## Computed outward shift of the neighbours, maximum atomic spin moment, maximum gap near the Fermi level and maximum shift of a host atom in point defects in crystals that contain zinc

For 17 point defects in crystals that contain zinc I calculated the outward shift of the neighbours, maximum atomic spin moment, maximum gap near the Fermi level and maximum shift of a host atom with PBEsol, using VASP 6.6.1. The results are in the table.

```
crystal     crystal structure                                      defect  mean outward shift of neighbours (Å)  max. spin moment of an atom (μB)  max. gap near the Fermi level (eV)  max. shift of a host atom (Å)
Sc2ZnSiO6              P2_1/c         Si-on-Zn antisite, cell of 40 atoms                                −0.242                              0.24                                 4.3                            0.3
Mg3ZnO4                  C2/m                Zn vacancy, cell of 31 atoms                                 0.120                              0.14                                 3.6                            0.1
Mg2ZnO3                 P-3m1                Zn vacancy, cell of 23 atoms                                 0.083                              0.20                                 3.4                            0.1
Mg5ZnO6                  P31m  Mg vacancy (site 2 of 2), cell of 35 atoms                                 0.263                              0.29                                 2.8                            0.3
MgZnGa4O8               F-43m         Zn-on-Ga antisite, cell of 28 atoms                                 0.051                              0.13                                 2.2                            0.1
MgZnO2                     Cm  Mg vacancy (site 1 of 3), cell of 23 atoms                                 0.222                              0.34                                 1.9                            0.4
ZnS               zinc blende          Zn-on-S antisite, cell of 32 atoms                                 0.121                              0.26                                 1.7                            0.1
Mg2ZnCdO4                R-3m                Zn vacancy, cell of 31 atoms                                 0.103                              0.18                                 1.7                            0.1
ZnCdC4S4N4                I-4                 N vacancy, cell of 27 atoms                                −0.790                              0.34                                 1.7                            0.9
ScZnInO4                  R3m                Sc vacancy, cell of 27 atoms                                 0.166                              0.43                                 1.6                            0.4
MgZn2O3                 I-4m2                Mg vacancy, cell of 29 atoms                                 0.202                              0.22                                 1.5                            0.2
Zn2GeSnO6                  R3         Zn-on-Ge antisite, cell of 40 atoms                                 0.113                              0.14                                 1.4                            0.2
InGaZnO4                  R3m                Zn vacancy, cell of 27 atoms                                 0.157                              0.39                                 1.4                            0.2
Zn2GeO4                 I-42d                Ge vacancy, cell of 27 atoms                                 0.124                              0.63                                 1.3                            0.3
Mg2Zn2CdO5                 Cm  Zn vacancy (site 1 of 2), cell of 29 atoms                                 0.262                              0.28                                 1.3                            0.3
ZnSnO3                    R32                Sn vacancy, cell of 39 atoms                                 0.163                              0.31                                 1.2                            0.3
ZnCu2GeS4               I-42m                Ge vacancy, cell of 31 atoms                                −0.143                              0.00                                 0.4                            0.2
```

The smallest maximum atomic spin moment belonged to the Ge vacancy in ZnCu2GeS4 (0.00 μB) and the largest maximum atomic spin moment to the Ge vacancy in Zn2GeO4 (0.63 μB). Crystals with a larger maximum atomic spin moment mostly had a larger maximum shift of a host atom as well. The Zn vacancy in Mg2ZnO3 and the Ge vacancy in ZnCu2GeS4 did not fit this. The maximum atomic spin moment of the Zn vacancy in Mg2ZnO3 was larger (0.20 μB against 0.00 μB), but its maximum shift of a host atom was smaller, 0.1 Å against 0.2 Å.